# Crystals of space group Im-3: lattice parameter a and density

For 9 crystals of space group Im-3 we calculated the lattice parameter a and density with MACE-MPA-0, using MACE 0.3.16. The results are collected in the table below. Unlike the other columns, the mean atomic mass is obtained from the formula rather than from the calculations.

| crystal | a (Å) | density (g/cm³) | mean atomic mass (u) |
|---|---|---|---|
| Ti4Zn3SnO12 | 7.5540 | 5.380 | 35 |
| CaCu3Sn4O12 | 7.7651 | 6.367 | 45 |
| LaFe4P12 | 7.8248 | 5.088 | 43 |
| LaOs4P12 | 8.1164 | 7.898 | 75 |
| LaFe4As12 | 8.3311 | 7.244 | 74 |
| CoSb3 | 9.1266 | 7.413 | 106 |
| LaFe4Sb12 | 9.1388 | 7.934 | 107 |
| NiSb3 | 9.2546 | 7.106 | 106 |
| CaOs4Sb12 | 9.3861 | 9.085 | 133 |

- Of the crystals considered, CaOs4Sb12 has the largest lattice parameter a, at 9.3861 Å, whereas Ti4Zn3SnO12, at 7.5540 Å, has the smallest.
- In general, the mean atomic mass tends to be higher where the lattice parameter a is larger.
- The comparison of LaFe4P12 with CaCu3Sn4O12 runs counter to this trend. Although LaFe4P12 has the larger lattice parameter a of the two (7.8248 Å against 7.7651 Å), its mean atomic mass is lower (43 u against 45 u).
- In the series LaFe4P12 7.8248 Å, LaFe4As12 8.3311 Å, LaFe4Sb12 9.1388 Å, in which a single element is replaced by the next one down its group, the lattice parameter a increases at each step.
- Separating the table into the 4 crystals that contain antimony and the others gives mean lattice parameters a of 9.2265 Å and 7.9183 Å respectively.